Calculated work function, surface energy and mean nearest-neighbour distance of films that contain cobalt

The work function, surface energy and mean nearest-neighbour distance given here for 9 films that contain cobalt were obtained by calculation, with r2SCAN as the method and the unnamed code as the code.

```
crystal           crystal structure    film  work function (eV)  surface energy (J/m²)  mean nearest-neighbour distance (Å)
Co2NiSi6(100)                I4/mmm   5.6 Å                4.98                  1.869                                 2.28
Al4GaCo5(110)                P4/mmm   6.0 Å                4.88                  2.317                                 2.41
CoIrSi2(100)                   P2_1   9.2 Å                4.85                  2.299                                 2.29
Al5CoRu4(110)                P4/mmm   8.3 Å                4.80                  2.439                                 2.53
CoIrSiGe(100)                  P2_1  18.4 Å                4.60                  1.650                                 2.32
TiCo2Hg(110)                Heusler   6.4 Å                4.58                  1.833                                 2.45
VCoSi(110)             half-Heusler   7.7 Å                4.43                  2.953                                 2.25
CeCo2Si2(100)                I4/mmm   5.8 Å                4.02                  2.121                                 2.37
Hf3CoPd2Ge3(010)               Amm2   5.9 Å                3.57                  2.152                                 2.59
```

Within this set of crystals, the mean nearest-neighbour distance does not depend on the surface energy in any evident manner. Looking at the surface energy column, VCoSi(110) stands at the top with 2.953 J/m², whereas CoIrSiGe(100), at 1.650 J/m², has the lowest surface energy of the table.